### Mean nearest-neighbour distance and density of crystals that contain nitrogen

The entries in the table are the mean nearest-neighbour distance and density of 14 crystals that contain nitrogen, computed with PET-OMAD-S in UPET. The column with the mean atomic mass is taken from the formula of each crystal rather than computed.

| crystal | structure | mean nearest-neighbour distance (Å) | density (g/cm³) | mean atomic mass (u) |
|---|---|---|---|---|
| SiGeC4N8 | P-43m | 1.280 | 1.39 | 18.63 |
| NaLiN2O6 | R-3 | 1.459 | 2.35 | 15.39 |
| Hf2Si3GeN8 | Pm | 1.797 | 5.92 | 44.71 |
| Y2AlBN4 | Pmm2 | 1.840 | 4.59 | 33.95 |
| AlGa2N3 | Cm | 1.917 | 5.21 | 34.74 |
| SiGe3Sn2N8 | Cm | 1.947 | 6.57 | 42.53 |
| V5CN4 | R-3m | 2.024 | 6.30 | 32.27 |
| ScAlN2 | C2 | 2.069 | 4.23 | 24.99 |
| TiTaN2 | P-6m2 | 2.168 | 10.58 | 64.21 |
| Zr2Nb2CN3 | P4mm | 2.190 | 7.74 | 52.79 |
| Al2PN | R-3m | 2.217 | 3.47 | 24.74 |
| YSc2In2N5 | I4/mmm | 2.238 | 6.40 | 47.85 |
| Ga4In3As5N2 | R3m | 2.295 | 5.71 | 73.28 |
| LuInN2 | P4/mmm | 2.328 | 10.38 | 79.45 |

As a rule, though not always, a crystal with a higher mean atomic mass also has a larger mean nearest-neighbour distance. An exception is found in Hf2Si3GeN8 and Al2PN, where the crystal with the higher mean atomic mass, Hf2Si3GeN8 (44.71 u against 24.74 u), has the smaller mean nearest-neighbour distance, 1.797 Å against 2.217 Å.

One more exception involves AlGa2N3 and ScAlN2. If we compare the two, the mean atomic mass of AlGa2N3 is higher, 34.74 u against 24.99 u. Its mean nearest-neighbour distance, however, is smaller: 1.917 Å for AlGa2N3 and 2.069 Å for ScAlN2. The largest mean nearest-neighbour distance in the table belongs to LuInN2 (2.328 Å), the smallest to SiGeC4N8 (1.280 Å).